# Calculated density and lattice parameter a for crystals of space group P4_12_12

The following density and lattice parameter a values were obtained from MACE 0.3.16 calculations with MACE-MPA-0. The set comprised 10 crystals of space group P4_12_12. The mean atomic mass listed was obtained from the formula of each crystal.

\begin{tabular}{lrrr}
\hline
crystal & density (g/cm³) & mean atomic mass (u) & a (Å) \\
\hline
TeO2 & 5.5 & 53.2 & 5.0240 \\
GeSe2 & 4.5 & 76.9 & 6.2788 \\
LiGaO2 & 3.8 & 27.2 & 5.3871 \\
GeO2 & 3.6 & 34.9 & 5.1320 \\
ZnP4 & 3.4 & 37.9 & 5.0158 \\
CO2 & 3.0 & 14.7 & 4.1034 \\
GeS2 & 3.0 & 45.6 & 6.0010 \\
LiScO2 & 2.6 & 21.0 & 5.6855 \\
LiAlO2 & 2.5 & 16.5 & 5.2479 \\
SiO2 & 2.1 & 20.0 & 5.1040 \\
\hline
\end{tabular}

The density ranged from 2.1 g/cm³ for SiO2 to 5.5 g/cm³ for TeO2. A higher mean atomic mass mostly went together with a higher density. Against the tendency, GeS2 shows a higher mean atomic mass than LiGaO2 (45.6 u vs. 27.2 u), while its density is lower (3.0 g/cm³ vs. 3.8 g/cm³). GeS2 was the less dense of the two even though its atoms were heavier. Each atom took up more room, 25.2 Å³ against 11.7 Å³ for LiGaO2, and since density is mean atomic mass over volume per atom, this accounted for the difference. For GeO2 3.6 g/cm³, GeS2 3.0 g/cm³, GeSe2 4.5 g/cm³, with one element moving down its group, the density followed no consistent trend.